**Band gap, electron affinity and ionisation energy for a set of films that contain oxygen**

The table below lists the band gap, electron affinity and ionisation energy of 7 films that contain oxygen. I calculate all values with HSEsol in the unnamed code. I relaxed the crystal structures beforehand with HSE06, a different method from the one behind these values.

```
crystal,crystal structure,film,band gap (eV),electron affinity (eV),ionisation energy (eV)
YTaO4(110),C2/c,4.7 Å,5.858,1.56,7.42
ScHfTaO6(100),P4_2nm,7.2 Å,4.996,3.77,8.77
ZrGe2O6(10-11),P-31m,12.4 Å,4.958,3.35,8.30
ZnGeO3(10-11),R-3,8.2 Å,3.523,4.79,8.31
Sr2ScBiO6(11-20),R-3,11.6 Å,2.857,4.10,6.96
CuWO4(010),P2/c,5.5 Å,2.622,5.69,8.31
SnPb3O6(11-20),R-3,11.9 Å,1.919,3.91,5.83
```

YTaO4(110) has the smallest electron affinity, 1.56 eV, and CuWO4(010) the largest, 5.69 eV. The electron affinity and the band gap mostly run against each other. A larger electron affinity usually comes with a smaller band gap. ZnGeO3(10-11) and SnPb3O6(11-20) go against this: ZnGeO3(10-11) has the larger electron affinity (4.79 eV against 3.91 eV), yet its band gap is larger, 3.523 eV against 1.919 eV.